# Calculated isotopically pure lattice thermal conductivity at 300 K and minimum optical phonon frequency of crystals of space group P3m1

We calculated the isotopically pure lattice thermal conductivity at 300 K and minimum optical phonon frequency of 7 crystals of space group P3m1 with PBEsol. The calculations used VASP 6.6.1. The table gives the results.

\begin{tabular}{lrr}
\hline
crystal & lattice thermal conductivity at 300 K, single isotopes (W/(m K)) & min. optical phonon at Γ (cm⁻¹) \\
\hline
Al3GaIn2Sb6 & 10 & 26 \\
ZnCd2S3 & 9 & 36 \\
Al2In2AsP3 & 28 & 44 \\
GaAl3As4 & 37 & 53 \\
Ga2InN3 & 77 & 84 \\
ScAl3N4 & 90 & 120 \\
MgGeN2 & 62 & 154 \\
\hline
\end{tabular}

Crystals with a higher isotopically pure lattice thermal conductivity at 300 K tend to have a higher minimum optical phonon frequency. Compare Al3GaIn2Sb6 with ZnCd2S3. The isotopically pure lattice thermal conductivity at 300 K of Al3GaIn2Sb6 is higher, at 10 W/(m K) against 9 W/(m K). But its minimum optical phonon frequency is lower, at 26 cm⁻¹ against 36 cm⁻¹.

The mean minimum optical phonon frequency is 119 cm⁻¹ among the 3 crystals that contain nitrogen and 40 cm⁻¹ among the remaining ones. The minimum optical phonon frequency is highest for MgGeN2, at 154 cm⁻¹, and lowest for Al3GaIn2Sb6, at 26 cm⁻¹.